Data on indium interstitials: defect formation energy and maximum shift of a host atom

Each of the 10 indium interstitials below appears with its defect formation energy and maximum shift of a host atom, computed with MACE-MPA-0 in MACE 0.3.16.

```
crystal     crystal structure                             defect  defect formation energy (eV)  max. shift of a host atom (Å)
LiInO                  P4/mmm  In interstitial, cell of 25 atoms                         0.196                           1.93
Mg3In              Cu3Au type  In interstitial, cell of 33 atoms                         1.873                           0.45
InCuSe2                 I-42d  In interstitial, cell of 33 atoms                         2.206                           0.91
In2SiGeO7                  Cm  In interstitial, cell of 34 atoms                         2.629                           1.08
Al2GaIn2P5                 Cm  In interstitial, cell of 31 atoms                         2.736                           2.37
GaInCu2O4               P-3m1  In interstitial, cell of 33 atoms                         2.966                           0.53
ScGaIn2O6                  R3  In interstitial, cell of 41 atoms                         4.350                           0.58
ScInN2                  P-6m2  In interstitial, cell of 33 atoms                         5.603                           0.26
AlGaIn2N4                  Pm  In interstitial, cell of 33 atoms                         5.886                           1.92
Al3Ga2InN6               P3m1  In interstitial, cell of 37 atoms                         6.170                           1.43
```

The defect formation energy ranges from 0.196 eV for the In interstitial in LiInO to 6.170 eV for the In interstitial in Al3Ga2InN6. Sorting the entries by maximum shift of a host atom gives no recognizable pattern in the defect formation energy. The defects are neutral, and their energies are for atoms exchanged with the pure elements.